Crystals that contain indium: elastic constant C33 and shear modulus

Using MACE 0.3.16 with MACE-MPA-0+D3(BJ), the elastic constant C33 and shear modulus were calculated for 10 crystals that contain indium. The table shows the results. Mean atomic masses come straight from the formula, not from the calculations.

| crystal | mean atomic mass (u) | C33 (GPa) | shear modulus (GPa) |
|---|---|---|---|
| AlInO3 (R-3) | 38.0 | 329.19 | 91.4 |
| Sc2GaInO6 (P-3m1) | 37.0 | 245.60 | 44.2 |
| CuInS2 (R-3m) | 60.6 | 223.27 | 12.2 |
| Ga4InAs2P3 (R3m) | 63.6 | 143.36 | 35.2 |
| Al2GaInP4 (P-4m2) | 45.3 | 122.64 | 40.1 |
| InP (wurtzite) | 72.9 | 119.70 | 27.9 |
| In2SeS (P-3m1) | 85.2 | 52.83 | 16.5 |
| InBi3S6 (R3m) | 93.4 | 43.66 | 17.0 |
| In2TeSe (P6_3mc) | 109.1 | 39.18 | 10.7 |
| In2TeSe (P3m1) | 109.1 | 31.54 | 11.2 |

In most cases, a crystal with a higher mean atomic mass has a lower elastic constant C33. Against this tendency, AlInO3 has a higher mean atomic mass than Sc2GaInO6 (38.0 u against 37.0 u) and still a higher elastic constant C33 (329.19 GPa against 245.60 GPa). At the top of the range of elastic constant C33 is AlInO3 with 329.19 GPa. At the bottom is In2TeSe (P3m1) with 31.54 GPa.